# Calculated defect formation energy and maximum shift of a host atom for point defects in crystals that contain gallium

Here are 19 point defects in crystals that contain gallium with their defect formation energy and maximum shift of a host atom. The values come from SevenNet-0 calculations run in SevenNet 0.13.0.

```json
[
  {"crystal": "Ga2In4As3P3", "crystal structure": "Cm", "defect": "P vacancy (site 3 of 3), cell of 35 atoms", "defect formation energy (eV)": 1.85, "max. shift of a host atom (Å)": 0.53},
  {"crystal": "Ga3AlAs4", "crystal structure": "Amm2", "defect": "As interstitial, cell of 33 atoms", "defect formation energy (eV)": 2.19, "max. shift of a host atom (Å)": 1.22},
  {"crystal": "Ga6SbAs5", "crystal structure": "P31m", "defect": "Cu interstitial, cell of 37 atoms", "defect formation energy (eV)": 0.90, "max. shift of a host atom (Å)": 0.16},
  {"crystal": "GaAlP2", "crystal structure": "R3m", "defect": "O interstitial, +4.5% biaxial strain in the (0001) plane, cell of 29 atoms", "defect formation energy (eV)": -1.65, "max. shift of a host atom (Å)": 0.48},
  {"crystal": "AlGaO3", "crystal structure": "R32", "defect": "H interstitial, cell of 41 atoms", "defect formation energy (eV)": 1.29, "max. shift of a host atom (Å)": 0.23},
  {"crystal": "HfTiGa4", "crystal structure": "I-4m2", "defect": "Ga-on-Ti antisite, cell of 24 atoms", "defect formation energy (eV)": 1.39, "max. shift of a host atom (Å)": 0.22},
  {"crystal": "Hf3Ti2Ga3", "crystal structure": "P6_3/mcm", "defect": "Ti vacancy, cell of 31 atoms", "defect formation energy (eV)": 1.79, "max. shift of a host atom (Å)": 0.06},
  {"crystal": "Al3GaB2As6", "crystal structure": "Cm", "defect": "Ga interstitial, cell of 37 atoms", "defect formation energy (eV)": 0.96, "max. shift of a host atom (Å)": 0.96},
  {"crystal": "Sc4GaInN6", "crystal structure": "C2/m", "defect": "Sc vacancy (site 1 of 2), cell of 23 atoms", "defect formation energy (eV)": 7.40, "max. shift of a host atom (Å)": 0.17},
  {"crystal": "Al5Ga2As5P2", "crystal structure": "R3m", "defect": "As vacancy (site 1 of 5), cell of 41 atoms", "defect formation energy (eV)": 3.41, "max. shift of a host atom (Å)": 0.59},
  {"crystal": "AgGaS2", "crystal structure": "I-42d", "defect": "Ga vacancy, cell of 31 atoms", "defect formation energy (eV)": 3.54, "max. shift of a host atom (Å)": 0.33},
  {"crystal": "GaIn3S6", "crystal structure": "R3", "defect": "In interstitial, cell of 31 atoms", "defect formation energy (eV)": 0.32, "max. shift of a host atom (Å)": 0.52},
  {"crystal": "AlGaIn2O6", "crystal structure": "P-6m2", "defect": "In vacancy, cell of 29 atoms", "defect formation energy (eV)": 7.75, "max. shift of a host atom (Å)": 0.27},
  {"crystal": "Ga3B2As5", "crystal structure": "R3m", "defect": "B interstitial, cell of 31 atoms", "defect formation energy (eV)": 0.97, "max. shift of a host atom (Å)": 0.73},
  {"crystal": "AlGaInAs3", "crystal structure": "Imm2", "defect": "As vacancy (next to 2 Al and 2 In), cell of 29 atoms", "defect formation energy (eV)": 2.24, "max. shift of a host atom (Å)": 0.57},
  {"crystal": "Al2GaAs2P", "crystal structure": "P3m1", "defect": "P interstitial, cell of 25 atoms", "defect formation energy (eV)": 2.10, "max. shift of a host atom (Å)": 1.02},
  {"crystal": "Ga2InN3", "crystal structure": "P3m1", "defect": "Ga-on-In antisite (site 1 of 2), cell of 36 atoms", "defect formation energy (eV)": -1.43, "max. shift of a host atom (Å)": 0.18},
  {"crystal": "ZrGa3", "crystal structure": "I4/mmm", "defect": "B interstitial, cell of 33 atoms", "defect formation energy (eV)": 1.61, "max. shift of a host atom (Å)": 0.36},
  {"crystal": "GaN", "crystal structure": "wurtzite", "defect": "H interstitial, cell of 37 atoms", "defect formation energy (eV)": 1.86, "max. shift of a host atom (Å)": 0.20}
]
```

The As interstitial in Ga3AlAs4 has the largest maximum shift of a host atom in the table at 1.22 Å, and the Ti vacancy in Hf3Ti2Ga3 the smallest at 0.06 Å. Sorting by defect formation energy tells little about maximum shift of a host atom. The two look unrelated in this set. Mean maximum shift of a host atom: 0.72 Å for the 8 crystals that contain arsenic, 0.27 Å for all others. For the defect energies, atoms are exchanged with the pure elements, and the defects carry no charge.